This memo covers 9 germanium-doped crystals that contain carbon. For each one the table gives the substitution energy and gap between filled and empty levels, calculated with PBEsol in VASP 6.6.1.

```
crystal,crystal structure,defect,substitution energy (eV),gap between filled and empty levels (eV)
C,diamond,"Ge-doped, cell of 54 atoms",6.71,3.54
Y2C3N6,C2/m,"Ge-doped, cell of 33 atoms",2.73,2.52
LiHC2O2,P-1,"Ge-doped, cell of 36 atoms",2.22,1.71
SiPbC2,P3m1,"Ge-doped, cell of 48 atoms",0.81,0.00
ZnCN2,I-42d,"Ge-doped, cell of 32 atoms",4.01,0.18
Ag2CO3,P2_1/m,"Ge-doped, cell of 36 atoms",0.20,0.23
Y3TlC,Pm-3m,"Ge-doped, cell of 40 atoms",-0.46,0.00
Si5PbC6,Cm,"Ge-doped, cell of 24 atoms",1.03,0.67
Si2CN4,Aea2,"Ge-doped, cell of 28 atoms",2.86,2.66
```

No crystal in the table exceeds Ge-doped C in substitution energy (6.71 eV), and none falls below Ge-doped Y3TlC (−0.46 eV). Sorting the table by substitution energy puts most crystals in a similar order by gap between filled and empty levels, so a higher substitution energy usually means a larger gap between filled and empty levels. An example against the trend: Ge-doped ZnCN2 has a higher substitution energy than Ge-doped LiHC2O2, 4.01 eV compared with 2.22 eV, and still a smaller gap between filled and empty levels, 0.18 eV compared with 1.71 eV.

The defects are neutral, and their energies are for atoms exchanged with the pure elements.